We ran SevenNet-l3i5 calculations in SevenNet 0.13.0 for 13 crystals of space group C2 that contain oxygen, and the table shows the resulting transverse speed of sound, bulk modulus, longitudinal speed of sound and density.

| crystal | transverse speed of sound (km/s) | bulk modulus (GPa) | longitudinal speed of sound (km/s) | density (g/cm³) |
|---|---|---|---|---|
| HfSi2Ge2Sn3O16 | 2.7 | 181.40 | 6.11 | 6.589 |
| ScAlSi2O7 | 4.6 | 166.45 | 8.83 | 3.379 |
| ScGaSi2O7 | 4.2 | 157.03 | 8.05 | 3.822 |
| ScInSi2O7 | 4.0 | 152.74 | 7.64 | 4.078 |
| LuYGe2O7 | 2.9 | 125.46 | 5.80 | 5.580 |
| La2TaNbO8 | 2.6 | 110.60 | 5.10 | 6.636 |
| Mg3ZnGe4O12 | 3.6 | 109.54 | 6.45 | 4.530 |
| RbK3Ta4O12 | 2.2 | 68.46 | 4.33 | 5.608 |
| Na2TaNbO6 | 2.2 | 67.51 | 4.53 | 4.904 |
| Si4GeSnO12 | 3.0 | 33.19 | 4.69 | 3.229 |
| K6TaNbO16 | 2.0 | 31.12 | 3.84 | 3.289 |
| Al3SbAs2O12 | 2.5 | 27.80 | 4.07 | 3.343 |
| Au2AsPO8 | 1.6 | 25.90 | 2.84 | 5.469 |

There is a general trend in the table for the longitudinal speed of sound to be higher where the transverse speed of sound is higher. One exception is Si4GeSnO12. Its transverse speed of sound is higher than that of HfSi2Ge2Sn3O16 (3.0 km/s against 2.7 km/s), yet its longitudinal speed of sound is lower (4.69 km/s against 6.11 km/s).